Calculated values of work function and density of states near the Fermi level for films with (101) faces

For 8 films with (101) faces, the work function and density of states near the Fermi level were calculated with PBEsol, using Quantum ESPRESSO. The results are collected in the following table.

```
crystal        crystal structure                     film  work function (eV)  DOS within 0.2 eV of the Fermi level (states/eV per atom)
TiH2(101)                 I4/mmm                   10.1 Å               4.242                                                      0.526
Ti3H4Cl2(101)                  –   8 Å, Cl at the surface               3.755                                                      0.408
CuO(101)                       –    8 Å, O at the surface               5.403                                                      0.687
NiMo2(101)                I4/mcm                    7.4 Å               4.679                                                      1.159
Ni2B(101)                 I4/mcm                    4.8 Å               5.066                                                      0.516
Cd2Hg3(101)                    –  12 Å, Cd at the surface               4.209                                                      0.306
AlNi(101)              CsCl type                   12.2 Å               4.858                                                      0.447
PdPt(101)                      –  14 Å, Pt at the surface               5.609                                                      1.905
```

Crystals with a higher density of states near the Fermi level tended to have a larger work function as well. One exception was TiH2(101): its density of states near the Fermi level was higher than that of AlNi(101) (0.526 states/eV per atom against 0.447 states/eV per atom), yet its work function, 4.242 eV, was smaller than the 4.858 eV of AlNi(101). The comparison of NiMo2(101) with Ni2B(101) gave one more exception. In spite of the higher density of states near the Fermi level of NiMo2(101), 1.159 states/eV per atom compared with 0.516 states/eV per atom, its work function of 4.679 eV was smaller than the 5.066 eV of Ni2B(101).